# Calculated maximum gap near the Fermi level, maximum shift of a host atom and defect formation energy across hydrogen interstitials in crystals that contain oxygen

We calculated the maximum gap near the Fermi level, maximum shift of a host atom and defect formation energy of 15 hydrogen interstitials in crystals that contain oxygen. The method was PBE, and the program was VASP. The results fill the table below.

```json
[
  {"crystal": "TaNbO5", "crystal structure": "Pmm2", "defect": "H interstitial, cell of 29 atoms", "max. gap near the Fermi level (eV)": 0.7, "max. shift of a host atom (Å)": 0.10, "defect formation energy (eV)": 2.68},
  {"crystal": "WO3", "crystal structure": "P4/nmm", "defect": "H interstitial, cell of 33 atoms", "max. gap near the Fermi level (eV)": 0.3, "max. shift of a host atom (Å)": 0.01, "defect formation energy (eV)": 2.46},
  {"crystal": "Mg4SiSnO8", "crystal structure": "F-43m", "defect": "H interstitial, cell of 29 atoms", "max. gap near the Fermi level (eV)": 2.7, "max. shift of a host atom (Å)": 0.27, "defect formation energy (eV)": 2.12},
  {"crystal": "Hf3TiO8", "crystal structure": "I-42m", "defect": "H interstitial, cell of 25 atoms", "max. gap near the Fermi level (eV)": 3.3, "max. shift of a host atom (Å)": 0.38, "defect formation energy (eV)": 2.05},
  {"crystal": "SiGeO4", "crystal structure": "Pc", "defect": "H interstitial, cell of 25 atoms", "max. gap near the Fermi level (eV)": 3.3, "max. shift of a host atom (Å)": 0.30, "defect formation energy (eV)": 1.79},
  {"crystal": "LaCuTeO", "crystal structure": "P4/nmm", "defect": "H interstitial, cell of 33 atoms", "max. gap near the Fermi level (eV)": 1.0, "max. shift of a host atom (Å)": 0.38, "defect formation energy (eV)": 1.34},
  {"crystal": "MgIn2O4", "crystal structure": "spinel", "defect": "H interstitial, cell of 29 atoms", "max. gap near the Fermi level (eV)": 1.6, "max. shift of a host atom (Å)": 0.40, "defect formation energy (eV)": 1.28},
  {"crystal": "Ga2O3", "crystal structure": "C2/m", "defect": "H interstitial, cell of 31 atoms", "max. gap near the Fermi level (eV)": 1.9, "max. shift of a host atom (Å)": 0.21, "defect formation energy (eV)": 1.15},
  {"crystal": "GaInO3", "crystal structure": "R-3", "defect": "H interstitial, cell of 41 atoms", "max. gap near the Fermi level (eV)": 1.4, "max. shift of a host atom (Å)": 0.42, "defect formation energy (eV)": 0.85},
  {"crystal": "ZnO", "crystal structure": "P4_2/mnm", "defect": "H interstitial, cell of 33 atoms", "max. gap near the Fermi level (eV)": 0.6, "max. shift of a host atom (Å)": 0.91, "defect formation energy (eV)": 0.79},
  {"crystal": "K2TaNbO6", "crystal structure": "P4/mmm", "defect": "H interstitial, cell of 31 atoms", "max. gap near the Fermi level (eV)": 1.9, "max. shift of a host atom (Å)": 0.14, "defect formation energy (eV)": 0.66},
  {"crystal": "In2SiGeO7", "crystal structure": "Cm", "defect": "H interstitial, cell of 34 atoms", "max. gap near the Fermi level (eV)": 2.2, "max. shift of a host atom (Å)": 0.91, "defect formation energy (eV)": 0.61},
  {"crystal": "VBi2AsO8", "crystal structure": "I-4", "defect": "H interstitial, cell of 25 atoms", "max. gap near the Fermi level (eV)": 1.8, "max. shift of a host atom (Å)": 0.49, "defect formation energy (eV)": 0.56},
  {"crystal": "Mg2Zn2CdO5", "crystal structure": "R3m", "defect": "H interstitial, cell of 31 atoms", "max. gap near the Fermi level (eV)": 0.7, "max. shift of a host atom (Å)": 0.39, "defect formation energy (eV)": 0.18},
  {"crystal": "LiPdClO6", "crystal structure": "P312", "defect": "H interstitial, cell of 28 atoms", "max. gap near the Fermi level (eV)": 0.3, "max. shift of a host atom (Å)": 0.49, "defect formation energy (eV)": -1.36}
]
```

On average, the maximum shift of a host atom is 0.58 Å for the 3 crystals that contain indium, and 0.34 Å for the others. There is a clear trend. A larger maximum shift of a host atom tends to come with a lower defect formation energy. A few crystals may break it. The H interstitial in Hf3TiO8 and the H interstitial in K2TaNbO6 go against the trend. The maximum shift of a host atom is 0.38 Å for the H interstitial in Hf3TiO8 and 0.14 Å for the H interstitial in K2TaNbO6. But the defect formation energy is 2.05 eV for the H interstitial in Hf3TiO8 and 0.66 eV for the H interstitial in K2TaNbO6, so it is higher for the H interstitial in Hf3TiO8. All defects here carry no charge. Their energies assume that atoms are exchanged with the pure elements.